### Calculated minimum optical phonon frequency, maximum zone-centre phonon frequency without LO shift and mean nearest-neighbour distance for crystals of space group P-3m1

This table covers 16 crystals of space group P-3m1 and gives minimum optical phonon frequency, maximum zone-centre phonon frequency without LO shift and mean nearest-neighbour distance for each. The values come from PET-OMAD-S calculations run in UPET.

```
crystal     min. optical phonon at Γ (cm⁻¹)  max. phonon at Γ, no LO shift (cm⁻¹)  mean nearest-neighbour distance (Å)
Cd3Te2Se                               28.9                                   132                                 2.92
Cd3Pd2                                 81.7                                   187                                 2.72
KAu3Se2                                41.9                                   248                                 2.64
Al2CuAg                               106.7                                   274                                 2.49
SiGe3                                  51.5                                   388                                 2.42
La3C2I                                −85.5                                   400                                 2.75
Na2LiF3                               126.7                                   495                                 2.20
Zr2HfN3                               122.8                                   551                                 2.25
YIn2N3                                 98.2                                   554                                 2.36
Sc3C2I                                 81.3                                   566                                 2.41
Ti3Mo3P4C2                             83.0                                   567                                 2.34
YScInN3                                73.0                                   601                                 2.31
Ti3WN4                                111.6                                   629                                 2.13
Al2GaN3                               166.3                                   764                                 2.04
Rb2PdC2                                31.9                                  1812                                 2.15
K2PdC2                                 48.8                                  1818                                 2.10
```

Mean nearest-neighbour distance and maximum zone-centre phonon frequency without LO shift run in opposite directions, as a rule. A larger mean nearest-neighbour distance mostly comes with a lower maximum zone-centre phonon frequency without LO shift. One exception is Sc3C2I. Its mean nearest-neighbour distance is larger than that of Na2LiF3, 2.41 Å against 2.20 Å. Yet its maximum zone-centre phonon frequency without LO shift is higher, 566 cm⁻¹ against 495 cm⁻¹.

Read negative frequencies as imaginary ones. Any imaginary mode shows that this form of the structure is not stable.